Results for crystals that contain tantalum: bulk modulus, elastic constant C44 and density

Entries: 11 crystals that contain tantalum. Columns: bulk modulus, elastic constant C44 and density, as calculated with EAM in LAMMPS.

```
crystal,structure,bulk modulus (GPa),C44 (GPa),density (g/cm³)
TaFe8W3,P3m1,246,87.4,12.688
TaW6Mo,R-3m,287,138.2,17.831
Ti2TaCo8Mo,P3m1,170,47.0,8.964
TaW2Mo2,I4/mmm,269,123.5,15.219
Ti2TaW5,I4/mmm,228,128.5,15.081
TiTaAlMo,F-43m,135,65.8,8.338
TaAlWMo,F-43m,206,83.0,11.958
Ta6Co7,R-3m,170,33.5,13.690
Ta8Pd,I4/mmm,183,82.1,15.979
TaMo2,P4/mmm,235,103.8,12.652
TiTaMo2,P4mm,199,100.2,10.570
```

Crystals with a higher bulk modulus mostly have a higher elastic constant C44. Not every pair follows this. For TaFe8W3 the bulk modulus is 246 GPa, for Ti2TaW5 it is 228 GPa, yet the elastic constant C44 of TaFe8W3, at 87.4 GPa, is lower than the 128.5 GPa of Ti2TaW5. TaW6Mo has the highest elastic constant C44 (138.2 GPa), Ta6Co7 the lowest (33.5 GPa).